## Table of density and mean nearest-neighbour distance for crystals of space group Pmn2_1 that contain boron

The table lists the density and mean nearest-neighbour distance of 6 crystals of space group Pmn2_1 that contain boron, calculated with PBE in the unnamed plane-wave code. No calculation is needed for the mean atomic mass, which is determined by the formula.

| crystal | mean atomic mass (u) | density (g/cm³) | mean nearest-neighbour distance (Å) |
|---|---|---|---|
| AlBAs2 | 46.9 | 4.255 | 2.179 |
| ScNbB2 | 39.9 | 5.414 | 2.146 |
| TiFeB2 | 31.3 | 5.637 | 1.999 |
| FeNiB2 | 34.0 | 7.149 | 1.966 |
| FePdB2 | 46.0 | 8.381 | 1.993 |
| FeCoB2 | 34.1 | 7.199 | 1.959 |

Of the crystals listed, FePdB2 has the highest density (8.381 g/cm³) and AlBAs2 the lowest (4.255 g/cm³). There is a broad tendency for the density to fall as the mean nearest-neighbour distance rises, with some exceptions. The tendency does not hold for FePdB2 and FeNiB2. Although FePdB2 has a larger mean nearest-neighbour distance (1.993 Å, against 1.966 Å for FeNiB2), its density of 8.381 g/cm³ is higher than the 7.149 g/cm³ of FeNiB2. Although the mean nearest-neighbour distance is nearly equal for TiFeB2 and FePdB2 (1.999 Å against 1.993 Å), their density differs markedly: 5.637 g/cm³ against 8.381 g/cm³.